Results for point defects in crystals that contain copper: density of states near the Fermi level and defect formation energy

This section reports calculated density of states near the Fermi level and defect formation energy for 13 point defects in crystals that contain copper. All values were obtained with PBE as implemented in CP2K.

| crystal | crystal structure | defect | DOS within 0.4 eV of the Fermi level (states/eV per atom) | defect formation energy (eV) |
|---|---|---|---|---|
| Al3CuPt | P-3m1 | Pt interstitial, cell of 31 atoms | 0.21 | −1.61 |
| CuBiTeO | P4/nmm | Bi vacancy, cell of 31 atoms | 0.26 | 0.30 |
| Al2Cu | CdI2 type | Cu interstitial, cell of 28 atoms | 0.27 | 1.62 |
| Al3NiCuIr | P4mm | Al-on-Ir antisite, cell of 24 atoms | 0.29 | 2.22 |
| InCu2Ag3 | P-6m2 | Cu-on-Ag antisite (next to 12 Ag), cell of 24 atoms | 0.29 | 0.41 |
| AlCu | R-3m | Al-on-Cu antisite, cell of 32 atoms | 0.32 | −0.02 |
| NiCu5Sn2 | Pmm2 | Cu vacancy (site 2 of 3), cell of 31 atoms | 0.39 | 0.34 |
| Ta2Nb2Al10CuAg | I4/mmm | Nb vacancy, cell of 31 atoms | 0.41 | 1.43 |
| Al4CuPtIr2 | Pm | Cu vacancy, cell of 31 atoms | 0.46 | 0.75 |
| Li2CuS2 | P-4m2 | Cu vacancy, cell of 29 atoms | 0.55 | 1.63 |
| Sc4Al2CuIr | R-3m | Al vacancy, +0.5% biaxial strain in the (0001) plane, cell of 31 atoms | 0.65 | 1.11 |
| TiNiCu | I4mm | Ti-on-Cu antisite, cell of 27 atoms | 0.76 | 1.47 |
| NiCu2 | I4/mmm | Ni-on-Cu antisite, cell of 27 atoms | 0.84 | −0.02 |

In this table, the density of states near the Fermi level shows no clear dependence on the defect formation energy. The highest density of states near the Fermi level in the table belongs to the Ni-on-Cu antisite in NiCu2 (0.84 states/eV per atom), the lowest to the Pt interstitial in Al3CuPt (0.21 states/eV per atom). Dividing the table into the 4 crystals that contain nickel and the remainder gives mean densities of states near the Fermi level of 0.57 states/eV per atom and 0.38 states/eV per atom, respectively.

Defect energies are stated for neutral defects, with atoms exchanged with the pure elements.